The table lists the mean nearest-neighbour distance and minimum direct gap of 15 single layers, calculated with PW91 in SIESTA 5.4.2.

| crystal | mean nearest-neighbour distance (Å) | minimum direct gap (eV) |
|---|---|---|
| BiI3 | 3.13 | 2.65 |
| SbI3 | 3.08 | 2.33 |
| InBi2SbTe6 | 3.05 | 0.87 |
| AlBi2SbTe6 | 2.96 | 0.92 |
| SnBiSbSe4 | 2.94 | 0.96 |
| AsI3 | 2.92 | 2.22 |
| InSnBiSe4 | 2.90 | 1.03 |
| InSbTeSe2 | 2.87 | 1.14 |
| PI3 | 2.82 | 2.04 |
| GaSbTeSe2 | 2.78 | 0.76 |
| ZrSe2 | 2.71 | 1.12 |
| Mg2SnTeSe6 | 2.66 | 0.85 |
| ZrSeS | 2.62 | 1.25 |
| Mg2SnSe6S | 2.57 | 1.50 |
| CdF2 | 2.29 | 3.92 |

Within this set, the minimum direct gap cannot be inferred from the mean nearest-neighbour distance, as no clear relation between them is seen. A similar mean nearest-neighbour distance does not imply a similar minimum direct gap: SbI3 and InBi2SbTe6, with 3.08 Å and 3.05 Å, have a minimum direct gap of 2.33 eV and 0.87 eV, respectively. A mean minimum direct gap of 1.08 eV is obtained for the 8 crystals that contain selenium, compared with 2.14 eV for the rest. The minimum direct gap is largest for CdF2, with 3.92 eV, and smallest for GaSbTeSe2, with 0.76 eV.